Crystals of space group Pm that contain nitrogen: band gaps

The band gaps given here for 14 crystals of space group Pm that contain nitrogen come from revTPSS calculations in VASP. The crystal structures were relaxed beforehand with PBE. The mean atomic mass is taken from the formula, not from any calculation. Such calculations leave open whether all of these crystals can be made, and some have never existed beyond paper.

| crystal | mean atomic mass (u) | band gap (eV) |
|---|---|---|
| ScAl2BN4 | 20.7 | 2.14 |
| Si5GeN8 | 23.2 | 4.04 |
| Ti3Si3N8 | 24.3 | 1.81 |
| Si3Ge3N8 | 29.6 | 3.15 |
| ScGa2BN4 | 31.4 | 2.16 |
| ScAlGa2N4 | 33.4 | 2.48 |
| Zr3Si3N8 | 33.6 | 2.00 |
| Ga3AlN4 | 36.5 | 2.09 |
| AlGa2AsN4 | 37.2 | 0.00 |
| YAlGa2N4 | 38.9 | 1.58 |
| ScIn2BN4 | 42.7 | 0.74 |
| Hf3Si3N8 | 52.3 | 2.26 |
| AlGaSbN | 58.1 | 0.00 |
| Si3Pb3N8 | 58.4 | 0.00 |

The band gap rises at every step down the group: Ti3Si3N8 1.81 eV, Zr3Si3N8 2.00 eV, Hf3Si3N8 2.26 eV. A higher mean atomic mass tends to go with a smaller band gap. Hf3Si3N8 is an exception: its mean atomic mass is higher than that of Ti3Si3N8 (52.3 u against 24.3 u), yet its band gap is larger (2.26 eV against 1.81 eV).